The table below lists the volume per atom, formation energy and density of 10 crystals of space group Immm, which I calculated with PBEsol in GPAW.

```
crystal    volume per atom (Å³)  formation energy (eV/atom)  density (g/cm³)
Si3GeO8                   8.332                       -2.47              4.7
SiGeO4                    8.710                       -2.22              5.2
Mg3Zn2O5                  9.512                       -2.21              5.0
TaNb2C3                  10.965                       -0.66             10.2
ZnAl2                    15.710                        0.03              4.2
GaSnF5                   15.877                       -2.42              4.2
Li8S                     20.541                       -0.34              0.8
Au5Br2Cl3                21.469                        0.14              9.7
Rb2VAsP                  27.334                       -0.11              4.0
Pb3TeSe2                 29.951                       -0.46              8.4
```

In general, a higher formation energy goes with a larger volume per atom in this set, with some exceptions. Not every crystal fits. Compared with Pb3TeSe2, ZnAl2 has a higher formation energy (0.03 eV/atom versus -0.46 eV/atom) but a smaller volume per atom (15.710 Å³ versus 29.951 Å³). A further counterexample is Mg3Zn2O5 compared with GaSnF5. The formation energy of Mg3Zn2O5 is higher (-2.21 eV/atom vs. -2.42 eV/atom), while its volume per atom of 9.512 Å³ is smaller than the 15.877 Å³ I computed for GaSnF5. Au5Br2Cl3 has the highest formation energy in the table, at 0.14 eV/atom, and Si3GeO8 the lowest formation energy, at -2.47 eV/atom.